## Band gap and density of selected crystals of space group Cm

Using r2SCAN+D3(BJ) within the unnamed code, we calculated the band gap and density of 17 crystals of space group Cm. The results are collected in the table.

| crystal | band gap (eV) | density (g/cm³) |
|---|---|---|
| AlB5AsN5 | 0.000 | 2.53 |
| GaAlP2 | 1.886 | 3.27 |
| NaTi2HO5 | 0.541 | 3.31 |
| AlGaAsP | 1.775 | 3.95 |
| NaZr2HO5 | 3.271 | 4.15 |
| Ga2SbBr | 0.938 | 4.86 |
| Ga2AsI | 0.000 | 4.95 |
| Al4Ga2Tl6Se9S3 | 0.809 | 5.85 |
| Al2Ga4Tl6Se9S3 | 0.679 | 6.06 |
| Hf3SeS5 | 1.246 | 6.24 |
| TaNbW2S8 | 0.000 | 6.65 |
| AlGa2Au3Se3S3 | 0.000 | 6.78 |
| Bi2Sb4Te9 | 0.428 | 6.78 |
| NaHf2HO5 | 3.495 | 6.79 |
| Nb2As3P | 0.000 | 7.01 |
| WMoTe2S2 | 0.825 | 7.49 |
| WMoTe4 | 0.977 | 8.53 |

The present results reveal no clear association between band gap and density. For the 3 entries that contain sodium, the mean band gap amounts to 2.436 eV, as against 0.683 eV for the rest. In the series NaTi2HO5 0.541 eV, NaZr2HO5 3.271 eV, NaHf2HO5 3.495 eV, where a single element is replaced by the next member of its group, the band gap increases at every step.